**Films with (010) faces: density of states near the Fermi level, surface energy and work function**

Below are 11 films with (010) faces with their density of states near the Fermi level, surface energy and work function. The values come from PBEsol calculations in VASP.

```
crystal	crystal structure	film	DOS within 0.2 eV of the Fermi level (states/eV per atom)	surface energy (J/m²)	work function (eV)
Ta3Nb2C5(010)	Immm	8.9 Å	0.3	1.7	3.7
ZrCoH3(010)	Cmcm	15.4 Å	0.5	2.5	4.8
NbIrSi(010)	Pnma	7.6 Å	0.8	3.1	4.8
NbMo(010)	Cmmm	4.5 Å	1.3	2.7	4.6
Si2GeSn(010)	Cm	7.7 Å	0.4	0.8	4.5
Si7C(010)	Cm	9.1 Å	0.3	1.3	4.9
Al5Cu3Ag2(010)	C2/m	6.2 Å	0.4	1.3	4.6
WMoSi3Ge(010)	Amm2	6.9 Å	0.7	2.3	4.4
AlMo3(010)	Immm	4.4 Å	1.1	2.6	4.8
IrTe2(010)	C2/m	6.0 Å	0.6	1.1	5.0
NiPtGe2(010)	P2_1/m	5.4 Å	0.5	1.5	4.7
```

Across this table, the work function gives no clear guide to the density of states near the Fermi level. IrTe2(010) has the largest work function in the table (5.0 eV) and Ta3Nb2C5(010) the smallest (3.7 eV). The 3 crystals that contain niobium have a mean work function of 4.4 eV. The others average 4.7 eV.